The table below lists 8 sheets that contain germanium with their electron affinity and ionisation energy, all calculated with LDA in GPAW. These runs start from structures that had already been relaxed with PBE+D3(BJ).

| crystal | form | electron affinity (eV) | ionisation energy (eV) |
|---|---|---|---|
| GeSnS4 | 3 layers | 5.74 | 6.49 |
| ScGeSbSe4 | turned 180°, Se over Se | 5.10 | 5.17 |
| GeSn2Se6 | single layer | 5.50 | 5.81 |
| GeSnSe4 | 3 layers | 5.89 | 5.93 |
| ZrGeTe4 | 2 layers | 4.46 | 4.86 |
| GeP | 3 layers | 4.52 | 4.98 |
| GeSnSe2S2 | single layer | 5.89 | 6.05 |
| GeAsSe | 2 layers | 4.26 | 5.79 |

There is a tendency for the ionisation energy to be higher where the electron affinity is larger. GeP and GeAsSe go against this: the electron affinity of GeP is larger (4.52 eV against 4.26 eV), yet its ionisation energy is lower (4.98 eV against 5.79 eV). Averaged over the 4 entries that contain tin, the ionisation energy is 6.07 eV. The remaining crystals average 5.20 eV. Of all entries, GeSnS4 has the highest ionisation energy (6.49 eV), while the ionisation energy of ZrGeTe4 is lowest (4.86 eV).